### Calculation record: volume per atom, lattice parameter b and Debye temperature of crystals of space group Ibam

Calculations with PET-OMat-S in UPET 0.3.1 gave the volume per atom, lattice parameter b and Debye temperature of 7 crystals of space group Ibam, which the table reports.

```
crystal	volume per atom (Å³)	b (Å)	elastic Debye temperature (K)
Sr2Au3PdGe4	21.7	12.86	189.40
K2NaAlAs2	28.0	15.12	247.75
Ta8Ni3Pt	16.2	9.86	298.43
K2NaAlP2	25.8	14.71	319.62
Lu2Ru3Si5	16.0	12.13	413.36
Lu2Fe3Si5	14.3	11.69	494.82
Li3FeN2	9.1	9.60	723.58
```

As a tendency, the crystals with the larger volumes per atom have the lower Debye temperatures. Compared with Sr2Au3PdGe4, K2NaAlAs2 has a larger volume per atom (28.0 Å³ against 21.7 Å³) but a Debye temperature that is higher (247.75 K against 189.40 K). This pair runs against the tendency. Of all entries, Li3FeN2 has the highest Debye temperature (723.58 K) and Sr2Au3PdGe4 the lowest Debye temperature (189.40 K).